### Computed values of elastic constant C33 and lattice parameter a for crystals of space group P4/nmm

This entry records calculated elastic constant C33 and lattice parameter a for 9 crystals of space group P4/nmm. All values were obtained with LDA as implemented in GPAW.

| crystal | C33 (GPa) | a (Å) |
|---|---|---|
| CsLiSe | 37.4 | 4.5507 |
| NaLiSe | 61.9 | 4.1027 |
| BaClF | 75.1 | 4.2975 |
| NaCuSe | 78.3 | 3.9705 |
| CaZnSbF | 82.6 | 4.0702 |
| PbClF | 84.3 | 4.0073 |
| CaClF | 89.8 | 3.7865 |
| SrClF | 92.1 | 4.0232 |
| LiZrSiP | 155.0 | 3.5313 |

On the whole, the elastic constant C33 is lower where the lattice parameter a is larger, though the tendency is not strict. The tendency does not hold for SrClF and NaCuSe. Although the lattice parameter a of SrClF is larger (4.0232 Å, compared with 3.9705 Å), its elastic constant C33 of 92.1 GPa is higher than the 78.3 GPa of NaCuSe. Of the crystals in the table, LiZrSiP has the highest elastic constant C33 (155.0 GPa) and CsLiSe the lowest (37.4 GPa). For the 3 entries that contain selenium, the elastic constant C33 averages 59.2 GPa. The remaining entries average 96.5 GPa.